The maximum shift of a host atom and outward shift of the neighbours of scandium vacancies from calculation

The table lists the maximum shift of a host atom and outward shift of the neighbours of 13 scandium vacancies, calculated with PET-OMat-S in UPET.

| crystal | crystal structure | defect | max. shift of a host atom (Å) | mean outward shift of neighbours (Å) |
|---|---|---|---|---|
| ScGaIn2O6 | R3 | Sc vacancy, cell of 39 atoms | 0.36 | 0.228 |
| LaScH4 | R-3m | Sc vacancy, cell of 23 atoms | 0.36 | 0.300 |
| ScZnInO4 | R3m | Sc vacancy, cell of 27 atoms | 0.36 | 0.170 |
| ScN | zinc blende | Sc vacancy, cell of 31 atoms | 0.33 | 0.330 |
| Y3Sc2InN6 | P2/m | Sc vacancy, cell of 23 atoms | 0.24 | 0.200 |
| YScO3 | R3c | Sc vacancy, cell of 29 atoms | 0.24 | 0.231 |
| LaScO3 | Pnma | Sc vacancy, cell of 39 atoms | 0.23 | 0.128 |
| Sc3TiN4 | Pm-3m | Sc vacancy, cell of 31 atoms | 0.21 | 0.080 |
| Sc5GaN6 | P-6m2 | Sc vacancy (site 3 of 3), cell of 35 atoms | 0.18 | 0.153 |
| Sc2SeO2 | I4/mmm | Sc vacancy, cell of 44 atoms | 0.16 | 0.153 |
| YSc2N3 | P-3m1 | Sc vacancy, cell of 23 atoms | 0.15 | 0.147 |
| ScAlN2 | R-3m | Sc vacancy, cell of 27 atoms | 0.10 | 0.096 |
| ScAuSn | half-Heusler | Sc vacancy, cell of 23 atoms | 0.07 | 0.049 |

The outward shift of the neighbours ranged from 0.049 Å for the Sc vacancy in ScAuSn to 0.330 Å for the Sc vacancy in ScN. Across the table, the maximum shift of a host atom and the outward shift of the neighbours mostly increased together. The tendency did not hold for the Sc vacancy in ScZnInO4 compared with the Sc vacancy in YScO3: with a larger maximum shift of a host atom (0.36 Å against 0.24 Å), the Sc vacancy in ScZnInO4 had a smaller outward shift of the neighbours, 0.170 Å against 0.231 Å. A second deviation was observed for the Sc vacancy in Sc3TiN4, whose maximum shift of a host atom of 0.21 Å exceeded the 0.15 Å of the Sc vacancy in YSc2N3, and whose outward shift of the neighbours of 0.080 Å was nonetheless smaller than that of the Sc vacancy in YSc2N3 (0.147 Å).